Calculations with r2SCAN, performed in the unnamed code, provide the electron affinity and minimum direct gap of the 9 films that contain tellurium gathered in the following table. The crystal structures entering these calculations had been relaxed with PBE in a prior step.

| crystal | crystal structure | film | electron affinity (eV) | minimum direct gap (eV) |
|---|---|---|---|---|
| ReMoTe2S2(110) | Imm2 | 10.2 Å | 4.47 | 0.402 |
| PdTe2(001) | Pa-3 | 6.8 Å | 4.79 | 0.523 |
| LiGaTe2(11-20) | R3m | 19.8 Å | 4.75 | 0.567 |
| Sc2GeTe3Se(100) | Imm2 | 8.7 Å | 4.14 | 0.655 |
| Pb6Te2SeS3(110) | P2/m | 11.5 Å | 4.09 | 0.739 |
| Ge2BiSbTe5(010) | Cm | 12.3 Å | 4.05 | 0.739 |
| CdPbTe2(10-10) | R-3m | 7.8 Å | 4.08 | 1.105 |
| Pb4TeSeS2(11-20) | R3m | 8.8 Å | 3.38 | 1.598 |
| CdHgTeSe(11-20) | P3m1 | 6.8 Å | 4.01 | 1.662 |

Crystals with a larger minimum direct gap tend to have a smaller electron affinity. Not every pair follows this pattern. Although PdTe2(001) has a larger minimum direct gap than ReMoTe2S2(110), 0.523 eV versus 0.402 eV, its electron affinity of 4.79 eV is larger than that of ReMoTe2S2(110), which is 4.47 eV.